For 10 point defects in crystals that contain selenium, we calculated the defect formation energy, maximum shift of a host atom and outward shift of the neighbours with PET-OMAD-S, using UPET, and the results are collected in the table below.

```
crystal     crystal structure                                                                 defect  defect formation energy (eV)  max. shift of a host atom (Å)  mean outward shift of neighbours (Å)
MgCdSeS                  Pmm2                                           Cd vacancy, cell of 31 atoms                          3.62                            0.9                                 -0.38
Ga4SnSe7                   Pc                      Sn-on-Se antisite (site 6 of 7), cell of 24 atoms                          1.86                            0.7                                 -0.25
Cd3Te2Se                   C2                                    Se-on-Te antisite, cell of 24 atoms                         -0.32                            0.1                                 -0.13
ZnCdSeS                  Pmm2  S vacancy, +0.75% biaxial strain in the (100) plane, cell of 31 atoms                          2.88                            0.7                                 -0.13
Pb6SeS5                  P2/m                              S vacancy (site 3 of 3), cell of 23 atoms                          2.21                            0.1                                 -0.08
AlGeAsSe               P4/mmm                                    As-on-Se antisite, cell of 32 atoms                          0.63                            0.1                                 -0.07
PdSeS                  P2_1/c                                            S vacancy, cell of 23 atoms                          2.41                            0.5                                 -0.04
Li2Se            antifluorite                                           Se vacancy, cell of 47 atoms                          4.50                            0.0                                  0.04
SnPbSeS                  Pmm2                                    Pb-on-Sn antisite, cell of 32 atoms                         -0.20                            0.2                                  0.04
Zn6TeSe3S2               P3m1                       Se-on-S antisite (site 2 of 2), cell of 36 atoms                          0.21                            0.1                                  0.09
```

There is a broad tendency for the maximum shift of a host atom to be smaller in crystals whose outward shift of the neighbours is larger. The trend does not hold for the S vacancy in PdSeS and the Se-on-Te antisite in Cd3Te2Se. Although the outward shift of the neighbours of the S vacancy in PdSeS, -0.04 Å, is larger than that of the Se-on-Te antisite in Cd3Te2Se, -0.13 Å, its maximum shift of a host atom is larger, at 0.5 Å against 0.1 Å.

The comparison of the Pb-on-Sn antisite in SnPbSeS with the S vacancy in Pb6SeS5 departs from the tendency as well, since the Pb-on-Sn antisite in SnPbSeS has the larger outward shift of the neighbours, 0.04 Å compared with -0.08 Å, while its maximum shift of a host atom is larger, at 0.2 Å against 0.1 Å. The largest outward shift of the neighbours in the table belongs to the Se-on-S antisite in Zn6TeSe3S2 (0.09 Å), and the smallest belongs to the Cd vacancy in MgCdSeS (-0.38 Å). The 3 crystals that contain cadmium have a mean outward shift of the neighbours of -0.21 Å, while the others average -0.04 Å.

All defects considered are neutral, with energies given for atoms exchanged with the pure elements.